### Calculated densities of states near the Fermi level of crystals of space group F222 that contain germanium

Take 8 crystals of space group F222 that contain germanium. Their densities of states near the Fermi level, as listed below, were obtained from r2SCAN calculations in VASP. The structures were relaxed beforehand. That was done with PBEsol. The mean atomic mass is not a calculated result. It follows directly from the formula.

| crystal | mean atomic mass (u) | DOS within 0.2 eV of the Fermi level (states/eV per atom) |
|---|---|---|
| TiVGe4 | 64.89 | 0.398 |
| TiSiGe | 49.53 | 0.337 |
| TiVSi2Ge2 | 50.04 | 0.334 |
| ZrTiSi2Ge2 | 56.75 | 0.325 |
| HfTiSi2Ge2 | 71.30 | 0.322 |
| ScNbGe4 | 71.40 | 0.318 |
| TiNbGe4 | 71.88 | 0.314 |
| TiTaSi2Ge2 | 71.71 | 0.263 |

In the table, TiVGe4 has the highest density of states near the Fermi level. That value is 0.398 states/eV per atom. At the other end sits TiTaSi2Ge2, with 0.263 states/eV per atom. Put the mean atomic mass next to the density of states near the Fermi level. Where the mean atomic mass is higher, the density of states near the Fermi level is mostly lower. TiVGe4 and TiVSi2Ge2 break the pattern. The mean atomic mass of TiVGe4 is higher: 64.89 u against 50.04 u. But its density of states near the Fermi level is higher: 0.398 states/eV per atom against 0.334 states/eV per atom.